For 11 crystals of space group P2/m that contain nitrogen, the lattice parameter a, lattice parameter b and density of states near the Fermi level were calculated with PBE, using SIESTA, and are listed in the table.

| crystal | a (Å) | b (Å) | DOS within 0.2 eV of the Fermi level (states/eV per atom) |
|---|---|---|---|
| SrCu2N2 | 4.11 | 3.39 | 0.739 |
| ZrWMo2N4 | 5.02 | 2.93 | 0.460 |
| Hf2TiCrN4 | 5.28 | 3.14 | 0.499 |
| HfTiNbRuN4 | 5.29 | 3.16 | 0.790 |
| Hf2TiVN4 | 5.33 | 3.15 | 0.401 |
| HfTiNbVN4 | 5.33 | 3.11 | 0.470 |
| Hf2TiWN4 | 5.36 | 3.15 | 0.339 |
| HfTiNbWN4 | 5.37 | 3.11 | 0.447 |
| HfTiTaNbN4 | 5.39 | 3.12 | 0.396 |
| Hf2TiTaN4 | 5.43 | 3.16 | 0.388 |
| YScB2N4 | 5.64 | 2.69 | 0.079 |

In most cases, a crystal whose lattice parameter a is larger has a lower density of states near the Fermi level. The trend does not hold for HfTiNbRuN4 and ZrWMo2N4. Although HfTiNbRuN4 has a larger lattice parameter a (5.29 Å versus 5.02 Å), its density of states near the Fermi level is higher, at 0.790 states/eV per atom compared with 0.460 states/eV per atom. Of all entries, SrCu2N2 shows the smallest lattice parameter a, 4.11 Å, while YScB2N4 shows the largest, 5.64 Å.